This page gathers minimum direct gaps for 8 crystals of space group Amm2. None of these numbers are measured. They come from revPBE calculations run in SIESTA. The crystal structures had been relaxed with rev-vdW-DF2 before these calculations. Unlike the other columns, the mean atomic mass is taken from the formula and not from the calculations.

```
crystal	mean atomic mass (u)	minimum direct gap (eV)
ScB2N3	18.10	0.695
Ge2SeS	64.07	0.943
AlB2N3	15.10	3.298
Pb2SeS	131.36	1.012
MgGe3O4	38.27	1.867
Zn2SeS	60.45	1.752
MgSn3O4	55.55	2.108
InB2N3	29.74	0.339
```

Among these crystals, AlB2N3 has the largest minimum direct gap (3.298 eV) and InB2N3 the smallest (0.339 eV). Sorting by mean atomic mass does not bring any clear order into minimum direct gap for this set.